Calculated electron mean free path at 300 K and volume per atom for crystals that contain gold

For 9 crystals that contain gold we calculated electron mean free path at 300 K and volume per atom with r2SCAN, using the unnamed plane-wave code, and collected the results in the table.

| crystal | electron mean free path at 300 K (nm) | volume per atom (Å³) |
|---|---|---|
| BaAu5 (P6/mmm) | 5.16 | 22.249 |
| AuSn (P2_1/m) | 7.11 | 22.166 |
| AgAu3 (Cmmm) | 30.38 | 17.446 |
| Au3Pt (P-6m2) | 23.93 | 16.927 |
| Al3AuRu2 (P4/mmm) | 28.23 | 14.036 |
| InAu5 (R32) | 11.35 | 18.089 |
| CuAu7 (Fm-3m) | 22.27 | 16.901 |
| CuAu2 (I4/mmm) | 26.21 | 15.554 |
| NiAuSn4 (P4/mmm) | 8.44 | 22.684 |

For the electron mean free path at 300 K, the two ends of the table are BaAu5 at 5.16 nm and AgAu3 at 30.38 nm. There is a tendency for the electron mean free path at 300 K to be shorter in crystals whose volume per atom is larger. AgAu3 and CuAu7 go against this. The volume per atom is 17.446 Å³ for AgAu3 and 16.901 Å³ for CuAu7, while the electron mean free path at 300 K is 30.38 nm for AgAu3 and 22.27 nm for CuAu7, so AgAu3 has the longer electron mean free path at 300 K despite its larger volume per atom.